The elastic constant C11, formation energy and Young's modulus below were calculated for 13 crystals that contain hafnium with MACE-MPA-0, using MACE 0.3.16. The column of mean atomic mass follows directly from each formula.

```
crystal     structure  mean atomic mass (u)  C11 (GPa)  formation energy (eV/atom)  Young's modulus (GPa)
Hf2Ta3V2C7        R3m                  77.6      583.3                     -0.6783                 508.06
ZrHf2CN2         I4mm                  81.4      503.9                     -1.5859                 420.24
HfCrN2         P4/mmm                  64.6      386.3                     -1.0970                 254.59
HfSi2SnO8       I-4m2                  40.1      361.5                     -2.7898                 237.64
HfRu2Ge        P4/mmm                 113.3      340.4                     -0.5582                 256.82
HfTa3As2C2       P3m1                 111.9      339.1                     -0.3947                 227.00
MgHfZnSiO6         R3                  39.2      310.4                     -2.7595                 180.28
HfSi2PbO8       I-4m2                  47.5      310.2                     -2.5965                 202.15
Sr2HfTaO6      P4/mmm                  63.1      261.1                     -3.2552                 202.67
HfSnO3            R3m                  69.0      228.8                     -2.7036                 142.01
Hf2NiPtSn2        R3m                 141.4      222.1                     -0.8011                 162.12
HfTiCd2O6          R3                  54.7      209.4                     -2.5007                 108.12
BaHfAl4         F-43m                  70.6      122.8                     -0.0641                  94.05
```

By and large, the crystals with the higher elastic constant C11 are also those with the higher Young's modulus. MgHfZnSiO6 and Sr2HfTaO6 break the pattern. The elastic constant C11 of MgHfZnSiO6 is higher (310.4 GPa against 261.1 GPa), but its Young's modulus is lower (180.28 GPa against 202.67 GPa).